**Crystals that contain beryllium: Young's modulus, bulk modulus and density**

For 11 crystals that contain beryllium, the table gives the Young's modulus, bulk modulus and density. These are calculated values, obtained with PET-OMat-S in UPET 0.3.1. The mean atomic mass is not a calculated result. It follows directly from the chemical formula.

| crystal | Young's modulus (GPa) | mean atomic mass (u) | bulk modulus (GPa) | density (g/cm³) |
|---|---|---|---|---|
| BeAu (R-3m) | 37 | 103 | 131.96 | 12.5 |
| BeCd4Te4Se (R3m) | 40 | 105 | 39.06 | 5.4 |
| BeSnSe2 (R-3m) | 40 | 71 | 62.23 | 5.7 |
| Mg3Be2CdTe6 (Cm) | 43 | 81 | 38.99 | 4.4 |
| BeCu2SnSe4 (Ama2) | 51 | 71 | 54.66 | 5.3 |
| SrTiBePb2 (P4/nmm) | 57 | 112 | 50.11 | 7.5 |
| ZnBeTeSe (P3m1) | 79 | 70 | 55.20 | 5.0 |
| BeAu (CsCl type) | 127 | 103 | 137.70 | 13.2 |
| MnZnBe4 (F-43m) | 214 | 26 | 133.28 | 4.5 |
| ZnBe4Ag (F-43m) | 215 | 35 | 119.83 | 5.6 |
| Be12Co (I4/mmm) | 247 | 13 | 122.26 | 2.7 |

Looking down the table, you will see that a lower Young's modulus mostly comes with a higher mean atomic mass, although not in every case. There are exceptions, SrTiBePb2 among them. Its mean atomic mass (112 u) is higher than that of BeSnSe2 (71 u), while its Young's modulus (57 GPa) is higher than that of BeSnSe2 (40 GPa). At 247 GPa, Be12Co tops the table in Young's modulus, while BeAu (R-3m) sits at the bottom with 37 GPa. With a mean atomic mass of 105 u, BeCd4Te4Se is close to BeAu (CsCl type) at 103 u. Their Young's moduli are not close, though, at 40 GPa and 127 GPa. For the 3 entries that contain zinc, the Young's modulus averages 169 GPa. For all other entries the average is 80 GPa.